# Calculated effective electron mass and effective hole mass of crystals of four elements

The table lists the calculated effective electron mass and effective hole mass of 12 crystals of four elements, obtained with PBEsol in VASP 6.6.1.

| crystal | electron mass (mₑ) | hole mass (mₑ) |
|---|---|---|
| Ga3InSbP3 (Cm) | 0.07 | 0.12 |
| GaInHgSe4 (I-4) | 0.08 | 0.18 |
| AlGa2In3P6 (P31m) | 0.13 | 0.24 |
| Cd12TeSe2S9 (P31m) | 0.09 | 0.25 |
| Mg5CdSe4S2 (Cm) | 0.20 | 0.56 |
| Cu2GePbS4 (I-4) | 0.44 | 0.82 |
| Sr3HfPb2O9 (Cmmm) | 0.21 | 1.24 |
| Li5PS4Cl2 (Amm2) | 1.22 | 1.36 |
| Ba2LaTaO6 (R-3) | 0.78 | 1.46 |
| Cs2CdPbF6 (R-3m) | 0.54 | 1.64 |
| KLaC2O6 (Pmn2_1) | 1.60 | 2.12 |
| WGePbO6 (P2) | 1.39 | 2.91 |

The effective electron mass ranges from 0.07 mₑ for Ga3InSbP3 to 1.60 mₑ for KLaC2O6. The effective electron mass broadly follows the effective hole mass: crystals whose effective hole mass is larger mostly have a larger effective electron mass.

Although the effective hole mass of Cs2CdPbF6 is larger than that of Li5PS4Cl2 (1.64 mₑ against 1.36 mₑ), its effective electron mass is smaller (0.54 mₑ against 1.22 mₑ). The mean effective electron mass is 0.99 mₑ for the 4 crystals that contain oxygen and 0.35 mₑ for the remainder.